For 10 crystals of space group I-42m that contain sulfur, this entry gives band gaps as obtained from SCAN calculations in GPAW 26.7.0. All structures were first relaxed with r2SCAN. The column of mean atomic masses is taken from the formulas and not from the calculations.

| crystal | mean atomic mass (u) | band gap (eV) |
|---|---|---|
| NbCu3S4 | 51.5 | 0.52 |
| GaInCu2S4 | 55.0 | 0.53 |
| Li2GaInS4 | 40.8 | 2.48 |
| Mg2AlCuS4 | 33.4 | 2.59 |
| Mg2InCuS4 | 44.4 | 1.49 |
| ZnCd3S4 | 66.4 | 1.63 |
| GaInAu2S4 | 88.3 | 0.00 |
| Mg2ScCuS4 | 35.7 | 2.19 |
| GaInAg2S4 | 66.1 | 0.77 |
| BeCd3S4 | 59.3 | 2.06 |

A higher mean atomic mass goes, on the whole, with a smaller band gap. ZnCd3S4 runs against this tendency: its mean atomic mass of 66.4 u is higher than that of NbCu3S4 (51.5 u), yet its band gap, 1.63 eV, is larger than the 0.52 eV of NbCu3S4.

In the comparison of BeCd3S4 with Mg2InCuS4, too, the tendency does not hold. With 59.3 u, BeCd3S4 has the higher mean atomic mass of the two (Mg2InCuS4: 44.4 u), yet its band gap of 2.06 eV is larger than the 1.49 eV found for Mg2InCuS4. Mg2AlCuS4 shows the largest band gap in the table (2.59 eV), while GaInAu2S4 shows the smallest (0.00 eV).